### How point defects in crystals that contain nickel compare: density of states near the Fermi level, change in volume per atom, distance to the site's neighbours and maximum atomic spin moment

This table covers 11 point defects in crystals that contain nickel. Its columns show the density of states near the Fermi level, change in volume per atom, distance to the site's neighbours and maximum atomic spin moment. Each value is the result of a calculation with PBEsol, done in VASP.

```
crystal,crystal structure,defect,DOS within 0.4 eV of the Fermi level (states/eV per atom),change in volume (%),mean distance to neighbours (Å),max. spin moment of an atom (μB)
Ni3Pt,R-3m,16.7% Pd,1.46,4.16,2.62,0.8
NiPd,R-3m,12.5% In,1.36,2.04,2.66,0.7
Ni2Pd,Immm,5.56% Pt,1.47,1.69,2.60,0.8
Fe5Ni3,C222,"20% Zn, +2% biaxial strain in the (001) plane",0.96,1.67,2.53,2.6
AlCo2Ni,I4/mmm,"Pt-doped, cell of 32 atoms",1.17,1.63,2.55,1.2
FeNi3,Cmmm,8.33% Cu,1.05,0.51,2.48,2.6
CoNiCu,P3m1,11.1% Mn,1.06,0.31,2.49,3.1
Co2NiIr,P3m1,12.5% Fe,1.21,0.16,2.52,2.6
InFeNi6,P4/mmm,8.33% Co,0.92,-0.03,2.60,2.8
FeNiB2,Amm2,16.7% Co,0.48,-0.20,2.11,0.9
Fe2Ni,I4/mmm,25% Co,0.89,-0.40,2.49,2.6
```

At the top for density of states near the Fermi level stands Ni2Pd with 5.56% Pt, with 1.47 states/eV per atom. At the bottom stands FeNiB2 with 16.7% Co, with 0.48 states/eV per atom. The change in volume per atom and the density of states near the Fermi level tend to rise together. Where the change in volume per atom is larger, the density of states near the Fermi level is usually higher too. Not every crystal fits. Fe5Ni3 with 20% Zn has a larger change in volume per atom than Co2NiIr with 12.5% Fe, 1.67 % against 0.16 %. Yet its density of states near the Fermi level is lower, 0.96 states/eV per atom against 1.21 states/eV per atom.